# Table of defect formation energy, maximum shift of a host atom and outward shift of the neighbours for point defects in crystals that contain lithium

Below are 7 point defects in crystals that contain lithium with their defect formation energy, maximum shift of a host atom and outward shift of the neighbours, each calculated with MACE-MPA-0 using MACE.

```
crystal    crystal structure                                      defect  defect formation energy (eV)  max. shift of a host atom (Å)  mean outward shift of neighbours (Å)
NaLiTa2O6                 R3  Ta vacancy (site 1 of 2), cell of 39 atoms                        17.219                           0.58                                 0.284
LiYAgP2                 Pmmm          Y-on-Li antisite, cell of 30 atoms                         0.508                           0.29                                 0.162
LiAgCl2                 P3m1                Li vacancy, cell of 35 atoms                         3.099                           0.25                                 0.201
NaLiS2                  P3m1  Li vacancy (site 3 of 4), cell of 47 atoms                         1.916                           0.23                                 0.169
Li                       bcc                Li vacancy, cell of 31 atoms                         0.533                           0.18                                -0.180
LiNi2P2               I4/mmm                Ni vacancy, cell of 24 atoms                         1.187                           0.09                                -0.058
LiYAlSi2                Imm2                Li vacancy, cell of 34 atoms                         1.346                           0.07                                 0.006
```

The defect formation energy tends to be higher where the outward shift of the neighbours is larger. The Y-on-Li antisite in LiYAgP2 runs against this: its outward shift of the neighbours is larger than that of the Ni vacancy in LiNi2P2 (0.162 Å against -0.058 Å), but its defect formation energy is lower (0.508 eV against 1.187 eV). Only neutral defects are considered, and atoms are exchanged with the pure elements in computing their energies.